Crystals of space group Pmm2 compared by refractive index, mean nearest-neighbour distance and maximum zone-centre phonon frequency without LO shift

The table lists the refractive index, mean nearest-neighbour distance and maximum zone-centre phonon frequency without LO shift of 10 crystals of space group Pmm2, calculated with PBE in VASP.

| crystal | long-wavelength refractive index | mean nearest-neighbour distance (Å) | max. phonon at Γ, no LO shift (cm⁻¹) |
|---|---|---|---|
| Ca2ScTaO6 | 2.1 | 2.0303 | 787 |
| Ca2TaBiO6 | 2.1 | 2.0635 | 792 |
| MgZn3Se4 | 2.6 | 2.4982 | 292 |
| KLaZr2O6 | 2.2 | 2.1929 | 721 |
| CdPbTeSe | 2.9 | 2.8287 | 146 |
| BaCaZr2O6 | 2.1 | 2.1746 | 720 |
| Ca2TiSnO6 | 2.1 | 2.0259 | 755 |
| Ba2HfTiO6 | 2.3 | 2.1561 | 676 |
| ScTaPb2O6 | 2.5 | 2.0610 | 721 |
| MgZn3S4 | 2.3 | 2.3712 | 359 |

Of these, Ca2TaBiO6 has the highest maximum zone-centre phonon frequency without LO shift (792 cm⁻¹) and CdPbTeSe the lowest maximum zone-centre phonon frequency without LO shift (146 cm⁻¹). As a tendency, the mean nearest-neighbour distance is smaller where the maximum zone-centre phonon frequency without LO shift is higher. Compare Ca2TaBiO6 and Ca2TiSnO6: Ca2TaBiO6 has the higher maximum zone-centre phonon frequency without LO shift (792 cm⁻¹, 755 cm⁻¹), but the larger mean nearest-neighbour distance (2.0635 Å, 2.0259 Å). Split the table: 7 crystals contain oxygen, with a mean maximum zone-centre phonon frequency without LO shift of 739 cm⁻¹. The others average 266 cm⁻¹.